### On the transverse speed of sound, mean nearest-neighbour distance, shear modulus and formation energy of crystals that contain selenium

Collected below are the transverse speed of sound, mean nearest-neighbour distance, shear modulus and formation energy of 17 crystals that contain selenium, obtained from PET-MAD-S 1.6 calculations carried out with UPET.

\begin{tabular}{lrrrrr}
\hline
crystal & structure & transverse speed of sound (km/s) & mean nearest-neighbour distance (Å) & shear modulus (GPa) & formation energy (eV/atom) \\
\hline
K6NbAsSe8 & R3 & 1.34 & 2.717 & 6 & -1.1623 \\
ZnHg3Te2Se2 & Pm & 1.43 & 2.644 & 15 & -0.3179 \\
Ag6AsPSe8 & Pm & 1.46 & 2.414 & 12 & -0.1446 \\
Zn3Hg3Te5Se & P3m1 & 1.60 & 2.680 & 17 & -0.3966 \\
Ga2In6Te6SeS & P1 & 1.63 & 2.917 & 17 & -0.3891 \\
Cu2AgSbSe4 & I-42m & 1.64 & 2.458 & 15 & -0.2017 \\
Cd4SeS3 & P3m1 & 1.74 & 2.558 & 15 & -0.8079 \\
Mg3CdHgSe5 & Imm2 & 1.87 & 2.596 & 16 & -1.0813 \\
As3Se2S & P-3m1 & 1.94 & 2.722 & 21 & 0.2384 \\
Cd5TeSe2S2 & I4mm & 2.01 & 2.708 & 26 & -0.6153 \\
CdCu2SnSe2S2 & Amm2 & 2.05 & 2.390 & 22 & -0.5006 \\
HfTiSe4 & Imma & 2.14 & 2.592 & 29 & -1.4005 \\
Sn3PbSeS3 & P4/mmm & 2.17 & 2.959 & 28 & -0.4772 \\
Zn4TeSe3 & Amm2 & 2.29 & 2.479 & 28 & -0.7832 \\
Ba3SeS2 & P-3m1 & 2.43 & 3.235 & 26 & -2.4584 \\
Y3SeS2 & Immm & 2.70 & 2.766 & 37 & -2.2059 \\
CaSe & rock salt & 3.05 & 2.972 & 35 & -2.3251 \\
\hline
\end{tabular}

Where the shear modulus is higher, the transverse speed of sound is usually higher too. A comparison of Zn3Hg3Te5Se with Cd4SeS3 runs the other way. With 17 GPa against 15 GPa, the shear modulus of Zn3Hg3Te5Se is higher, while its transverse speed of sound, 1.60 km/s against 1.74 km/s, is lower. Of the crystals listed, 3 contain arsenic. Their mean shear modulus is 13 GPa, against 23 GPa for the remainder. The highest shear modulus in the table, 37 GPa, belongs to Y3SeS2, whereas K6NbAsSe8 has the lowest, 6 GPa.